# Crystals of three elements: elastic constant C11 and minimum optical phonon frequency

The table lists the elastic constant C11 and minimum optical phonon frequency of 14 crystals of three elements, calculated with rev-vdW-DF2 in CP2K.

| crystal | structure | C11 (GPa) | min. optical phonon at Γ (cm⁻¹) |
|---|---|---|---|
| SrZrO3 | cubic perovskite | 330.6 | -61.8 |
| TaWTe4 | P-6m2 | 117.5 | 17.2 |
| TaMoS4 | P-6m2 | 215.5 | 23.7 |
| TaCdSe2 | P-6m2 | 115.3 | 26.5 |
| MoSeS | P-3m1 | 193.8 | 26.6 |
| BaAl2Te4 | I422 | 39.2 | 28.6 |
| MoSnS4 | P-6m2 | 171.1 | 33.4 |
| Cd2SeS | P-4m2 | 75.9 | 43.1 |
| Ba3Te2Se | P-6m2 | 51.4 | 43.2 |
| Ca3Te2Se | P-6m2 | 75.2 | 59.1 |
| YGaN2 | R-3m | 299.9 | 68.3 |
| Pt2SnS6 | P-31m | 160.8 | 83.3 |
| MoSeS | P3m1 | 159.7 | 146.5 |
| TiAlC2 | P4/mmm | 380.8 | 202.8 |

Range of the elastic constant C11: from 39.2 GPa for BaAl2Te4 to 380.8 GPa for TiAlC2. No clear relation between the minimum optical phonon frequency and the elastic constant C11 is seen in this table. Mean elastic constant C11: 70.8 GPa for the 4 crystals that contain tellurium, 210.3 GPa for the rest. Negative entries in the phonon table denote imaginary frequencies. A structure with such a mode is not stable in this form.